Calculated values of the density, density of states near the Fermi level and volume per atom are presented for 9 crystals of three elements. The calculations were carried out with VASP at the r2SCAN level.

```
crystal	density (g/cm³)	DOS within 0.2 eV of the Fermi level (states/eV per atom)	volume per atom (Å³)
InSnTe2 (P4/mmm)	6.48	0.392	31.32
NaAuAs (P6_3/mmc)	7.20	0.558	22.67
Nb5Se3S (Cm)	7.33	0.510	18.46
CuAgSn (I4mm)	9.04	0.287	17.77
InAg6Si (P4/mmm)	9.36	0.269	17.52
KSnO3 (P4mm)	4.14	0.991	16.52
HfW2Si6 (C2/m)	9.21	0.201	14.32
Cr2AlSi (P6_3/mmc)	5.36	0.873	12.32
YTiO3 (cubic perovskite)	5.32	0.381	11.53
```

A higher density of states near the Fermi level is, for the most part, accompanied by a lower density. One exception is NaAuAs relative to YTiO3. The density of states near the Fermi level is 0.558 states/eV per atom for NaAuAs and 0.381 states/eV per atom for YTiO3, but the density of NaAuAs, 7.20 g/cm³, is higher than the 5.32 g/cm³ of YTiO3.